### Calculated band gap and density of crystals of space group P4/mmm that contain oxygen

We calculated the band gap and density of 9 crystals of space group P4/mmm that contain oxygen. The method was LDA, and the program was SIESTA.

```
crystal    band gap (eV)  density (g/cm³)
Sr2HfSnO6           2.59              7.1
Ti2AlAgO6           0.00              5.1
SrCuO2              0.00              6.0
BaNaTa2O6           0.00              8.2
Zr2SnPbO6           1.98              7.2
NbFePb2O6           0.00              9.1
Li4SO               2.56              1.9
Hf2SnPbO6           2.00              9.6
Ti2SnPbO6           1.16              7.3
```

In this table, the band gap and the density show no clear relation. The series Ti2SnPbO6 1.16 eV, Zr2SnPbO6 1.98 eV, Hf2SnPbO6 2.00 eV replaces one element by heavier members of its group. The band gap rises each time. The band gaps here come from LDA. They are usually smaller than measured ones.